All values of formation energy, Young's modulus and longitudinal speed of sound in this table come from PBE calculations performed with CP2K 2026.2 on 6 crystals that contain aluminium.

| crystal | structure | formation energy (eV/atom) | Young's modulus (GPa) | longitudinal speed of sound (km/s) |
|---|---|---|---|---|
| MnAlCoSi | F-43m | -0.3810 | 298 | 7.64 |
| Al3AsP2 | P3m1 | -0.5968 | 115 | 7.05 |
| LaYAl6 | P-6m2 | -0.4372 | 103 | 5.65 |
| AlBSb2 | R3m | 0.3055 | 102 | 4.94 |
| Al2In2Sb3As | Cmm2 | -0.1872 | 63 | 4.03 |
| AlAsO4 | I-4 | -1.8536 | 45 | 4.20 |

At the upper end of the range of formation energy lies AlBSb2 with 0.3055 eV/atom, and at the lower end AlAsO4 with -1.8536 eV/atom. Here the longitudinal speed of sound and the formation energy appear to be largely unrelated. Splitting the table into the 3 crystals that contain arsenic and the rest gives mean values of formation energy of -0.8792 eV/atom and -0.1709 eV/atom, respectively.